Calculated maximum zone-centre phonon frequency without LO shift, formation energy and minimum optical phonon frequency of crystals of space group P-3m1

Calculations with MACE-MPA-0, performed in MACE, provide the maximum zone-centre phonon frequency without LO shift, formation energy and minimum optical phonon frequency of the 11 crystals of space group P-3m1 shown below.

| crystal | max. phonon at Γ, no LO shift (cm⁻¹) | formation energy (eV/atom) | min. optical phonon at Γ (cm⁻¹) |
|---|---|---|---|
| In2AuSb3 | 119.4 | -0.028 | 32.1 |
| Ni3Ag2Au | 186.0 | 0.244 | 60.6 |
| Pt3Mo2 | 193.4 | 0.070 | -78.1 |
| Co5Cu | 242.0 | 0.042 | 69.2 |
| AlAuSe2 | 265.5 | -0.270 | -54.3 |
| Al2Co | 300.1 | -0.055 | 157.0 |
| Rh3Si2 | 338.5 | -0.818 | 171.7 |
| VWN2 | 524.8 | -0.603 | 124.3 |
| Hf2TaC2N | 593.4 | -1.216 | 93.4 |
| AlGa3Cu4O8 | 717.4 | -1.644 | 32.0 |
| MgCu2SiO4 | 732.3 | -1.522 | 77.9 |

Among these crystals, Ni3Ag2Au shows the highest formation energy (0.244 eV/atom), while AlGa3Cu4O8 shows the lowest (-1.644 eV/atom). A higher maximum zone-centre phonon frequency without LO shift tends to go with a lower formation energy, although the relation is not strict. The tendency does not hold for Pt3Mo2 and In2AuSb3: Pt3Mo2 has the higher maximum zone-centre phonon frequency without LO shift of the two, 193.4 cm⁻¹ against 119.4 cm⁻¹, but its formation energy, 0.070 eV/atom, is higher than that of In2AuSb3, -0.028 eV/atom. The 3 crystals that contain copper have a mean formation energy of -1.041 eV/atom, compared with -0.334 eV/atom for the rest.

Imaginary phonon frequencies appear in the table with a negative sign. Their presence means that the structure, as given, is not stable.